I calculated the degree of spin polarisation near the Fermi level, net spin moment per atom and density of states near the Fermi level of 14 crystals of space group P4mm with LDA, using VASP, and the values are collected in the table below. The crystal structures I started from were relaxed with PBEsol. Keep in mind that the mean atomic mass is not a computed result. It is fixed by the composition.

| crystal | degree of spin polarisation (%) | net moment per atom (μB) | mean atomic mass (u) | DOS within 0.2 eV of the Fermi level (states/eV per atom) |
|---|---|---|---|---|
| MnCdCoSi | 2 | 0.60 | 63.59 | 0.40 |
| Mn2Ni3Pd3 | 4 | 1.10 | 75.65 | 1.13 |
| Cd2Co3Ni3N2 | 21 | 0.31 | 60.57 | 0.75 |
| FeCo2Ni3 | 60 | 1.23 | 58.30 | 1.18 |
| Mn3In2Ru3C2 | 11 | 0.61 | 72.17 | 0.78 |
| Mn3In2Re3C2 | 8 | 0.51 | 97.71 | 0.97 |
| Mn2Ni3Cu3 | 14 | 1.11 | 59.57 | 0.38 |
| Mn2Ni3Pt3 | 24 | 1.06 | 108.90 | 1.14 |
| LuFeBC | 52 | 0.34 | 63.41 | 0.69 |
| MnFeNi3Pd3 | 31 | 1.15 | 75.77 | 0.75 |
| AlGaCo2Cu2Ru2 | 33 | 0.34 | 67.98 | 1.29 |
| CoCuAg2 | 72 | 0.38 | 84.55 | 0.94 |
| FeNi3Pd2 | 66 | 0.86 | 74.13 | 1.43 |
| Mn2Ni3Ir3 | 19 | 0.73 | 107.83 | 0.94 |

FeCo2Ni3 comes out on top in net spin moment per atom at 1.23 μB, while Cd2Co3Ni3N2 sits at the bottom with 0.31 μB. There is no pattern I can make out linking density of states near the Fermi level to net spin moment per atom for these crystals. The 8 crystals that contain nickel have a mean net spin moment per atom of 0.94 μB. For the others it is 0.46 μB. One caveat: calculations of this sort cannot confirm that every crystal here can be made, and some are only known on paper.